SevenNet calculations at the SevenNet-0+D3(BJ) level were carried out for 13 films that contain aluminium, and the resulting surface energy and mean nearest-neighbour distance are tabulated below.

| crystal | crystal structure | film | surface energy (J/m²) | mean nearest-neighbour distance (Å) |
|---|---|---|---|---|
| GaAlSb2(11-20) | P3m1 | 4.3 Å | 0.5 | 2.6393 |
| AlGa2Sb3(11-20) | P3m1 | 6.5 Å | 0.6 | 2.6380 |
| AlGa3Sb2As2(11-20) | P3m1 | 4.2 Å | 0.6 | 2.4952 |
| Al4GaSb2P3(11-20) | R3m | 6.1 Å | 0.8 | 2.4212 |
| Al2AsP(11-20) | P3m1 | 5.9 Å | 0.9 | 2.3690 |
| GaAlP2(11-20) | P3m1 | 3.8 Å | 0.9 | 2.3203 |
| Sc4AlN5(100) | C2/m | 13.6 Å | 3.6 | 2.0950 |
| InAlN2(110) | I-42d | 5.0 Å | 2.0 | 1.8898 |
| AlGa2N3(11-20) | P3m1 | 6.3 Å | 2.2 | 1.8646 |
| AlGaO3(11-20) | R3c | 9.8 Å | 1.9 | 1.8623 |
| TaAlO4(010) | Pbcn | 16.9 Å | 1.5 | 1.8598 |
| AlN(10-10) | wurtzite | 10.8 Å | 2.6 | 1.8375 |
| Al2O3(110) | C2/m | 11.4 Å | 2.3 | 1.7678 |

Crystals with a higher surface energy tend to have a smaller mean nearest-neighbour distance. Against this trend, the mean nearest-neighbour distance of Sc4AlN5(100) (2.0950 Å) is larger than that of TaAlO4(010) (1.8598 Å), even though the surface energy of Sc4AlN5(100) (3.6 J/m²) is higher than that of TaAlO4(010) (1.5 J/m²).